## Crystals that contain fluorine: band gaps

Listed are 10 crystals that contain fluorine and their band gaps. The calculations used LDA and were carried out in GPAW with local orbitals. Relaxation of the structures was done earlier, using PBE+D3(BJ). No calculation lies behind the mean atomic mass. It follows directly from the formula.

```json
[
  {"crystal": "SF4 (P2_12_12_1)", "mean atomic mass (u)": 22, "band gap (eV)": 4.481},
  {"crystal": "SnBr2F2 (Cmmm)", "mean atomic mass (u)": 63, "band gap (eV)": 0.866},
  {"crystal": "AgSbBr2F2 (Pmn2_1)", "mean atomic mass (u)": 71, "band gap (eV)": 1.695},
  {"crystal": "TeF4 (P2_12_12_1)", "mean atomic mass (u)": 41, "band gap (eV)": 3.720},
  {"crystal": "TiBr2F2 (Cmmm)", "mean atomic mass (u)": 49, "band gap (eV)": 0.350},
  {"crystal": "BiAsN2F2 (C2/c)", "mean atomic mass (u)": 58, "band gap (eV)": 2.010},
  {"crystal": "HfBr2F2 (Cmmm)", "mean atomic mass (u)": 75, "band gap (eV)": 2.031},
  {"crystal": "LiSbBr2F2 (Pmn2_1)", "mean atomic mass (u)": 54, "band gap (eV)": 2.633},
  {"crystal": "SeF4 (P2_12_12_1)", "mean atomic mass (u)": 31, "band gap (eV)": 3.930},
  {"crystal": "HfTiF8 (P2)", "mean atomic mass (u)": 38, "band gap (eV)": 4.536}
]
```

Crystals with a higher mean atomic mass tend to have a smaller band gap. Not every crystal fits. HfBr2F2 has the higher mean atomic mass (75 u, against 49 u for TiBr2F2) but the larger band gap (2.031 eV, against 0.350 eV). Consider SF4 4.481 eV, SeF4 3.930 eV, TeF4 3.720 eV. Each step down the group brings a fall in the band gap. The mean band gap is 1.515 eV for the 5 crystals that contain bromine and 3.735 eV for all others. Among these crystals, HfTiF8 has the largest band gap (4.536 eV) and TiBr2F2 the smallest band gap (0.350 eV).